For 8 crystals of space group P4/mmm, the table gives the maximum atomic spin moments as calculated with rSCAN in GPAW. All crystal structures are relaxed beforehand with PBEsol. Only the mean atomic mass derives from the formula itself, not from the calculations.

| crystal | mean atomic mass (u) | max. spin moment of an atom (μB) |
|---|---|---|
| AgRh | 105.39 | 0.86 |
| TiVCo4Sn2 | 71.50 | 1.20 |
| Mn2Al3Co | 41.63 | 2.62 |
| MnFe2Co | 56.39 | 2.76 |
| FeNiPt2 | 126.17 | 3.36 |
| FeAuPt2 | 160.74 | 3.42 |
| MnGeTe2 | 95.69 | 4.17 |
| MnGeS2 | 47.92 | 4.20 |

We find no clear connection between the maximum atomic spin moment and the mean atomic mass of these crystals. Separating the 4 crystals that contain manganese from the rest gives mean values of maximum atomic spin moment of 3.44 μB and 2.21 μB, respectively. With 4.20 μB, MnGeS2 tops the table in maximum atomic spin moment, and AgRh comes last with 0.86 μB.